Calculations with r2SCAN in GPAW give the gap between filled and empty levels and defect formation energy for each of the 16 point defects in crystals that contain sulfur in the table.

| crystal | crystal structure | defect | gap between filled and empty levels (eV) | defect formation energy (eV) |
|---|---|---|---|---|
| Zn3Cd4SeS6 | R3m | Cd vacancy (site 2 of 4), cell of 41 atoms | 0.0 | 4.201 |
| Zn2BeS3 | P3m1 | Be interstitial, cell of 25 atoms | 1.5 | 3.787 |
| NaYS2 | R-3m | Na interstitial, cell of 29 atoms | 0.0 | 1.558 |
| Cd2SeS | Cm | S interstitial, cell of 37 atoms | 1.0 | 1.165 |
| ZnHgTeS | P3m1 | Te vacancy, cell of 35 atoms | 0.7 | 1.968 |
| Cu3TeS3Cl | R3m | Cl vacancy, cell of 31 atoms | 0.0 | 2.563 |
| Cd6Te2Se3S | P3m1 | Te vacancy (site 1 of 2), cell of 35 atoms | 0.5 | 2.471 |
| SnSeS | Imma | Sn interstitial, cell of 25 atoms | 0.0 | 0.650 |
| HfSeS | – | S-on-Se antisite, sheet, cell of 36 atoms | 1.1 | -0.435 |
| PbSnS2 | Amm2 | Pb vacancy, cell of 23 atoms | 0.0 | 2.059 |
| CoSbS | P2_13 | Co vacancy, cell of 23 atoms | 0.0 | 2.466 |
| ZrSnSe2S2 | Cm | Sn-on-Zr antisite (site 2 of 2), cell of 24 atoms | 0.4 | 3.611 |
| Cd5Te2SeS2 | R3m | S interstitial, cell of 31 atoms | 0.6 | 0.885 |
| Cd5Te4S | R3m | Te vacancy (site 4 of 4), cell of 29 atoms | 0.7 | 2.990 |
| LiGaS2 | Pna2_1 | S vacancy (site 2 of 2), cell of 31 atoms | 2.8 | 3.034 |
| Sr2SnS4 | Ama2 | Sr vacancy (7-fold site), cell of 27 atoms | 1.9 | 6.664 |

No crystal in the table has a defect formation energy above that of the Sr vacancy in Sr2SnS4, which is 6.664 eV, and none has one below that of the S-on-Se antisite in HfSeS, which is -0.435 eV. In this table, the defect formation energy and the gap between filled and empty levels show no clear relation to each other. All defects are taken as neutral. Their energies refer to atoms exchanged with the pure elements.